Crystals of three elements: longitudinal speed of sound, Poisson's ratio, density and elastic constant C44

Values of longitudinal speed of sound, Poisson's ratio, density and elastic constant C44 are given for 13 crystals of three elements. All were obtained from PET-OMat-S+D3(BJ) calculations performed with UPET.

```
crystal      structure  longitudinal speed of sound (km/s)  Poisson's ratio  density (g/cm³)  C44 (GPa)
VRuSb     half-Heusler                                5.07            0.377            8.516       40.5
Cd2HgTe3          P3m1                                2.87            0.374            6.412        8.9
Cd2HgSe3          P3m1                                3.25            0.372            6.326       11.6
Au3SbS3            R3c                                2.82            0.342            8.970       26.2
ZrPtSi    half-Heusler                                5.14            0.319            9.353       72.8
Lu2ZnS4         spinel                                4.44            0.319            5.862       38.3
GaIn2Sb3          P3m1                                3.55            0.308            5.577       17.6
Zn4TeSe3         P-43m                                4.14            0.306            5.408       36.4
InAlSb2           P3m1                                3.81            0.305            5.000       18.0
Ga3InN4          P-4m2                                6.64            0.264            6.316      120.8
K2CuCl4         P4/mmm                                3.36            0.252            2.370        8.3
Sr3SbCl3         Pm-3m                                4.03            0.236            3.350       12.0
Ga5CuS8          P-42m                                4.92            0.232            3.930       41.8
```

Of the crystals listed, ZrPtSi has the highest density (9.353 g/cm³) and K2CuCl4 the lowest (2.370 g/cm³). Crystals with a higher Poisson's ratio generally have a higher density as well. Although Cd2HgTe3 has a higher Poisson's ratio than ZrPtSi (0.374 and 0.319), its density of 6.412 g/cm³ is lower than the 9.353 g/cm³ of ZrPtSi.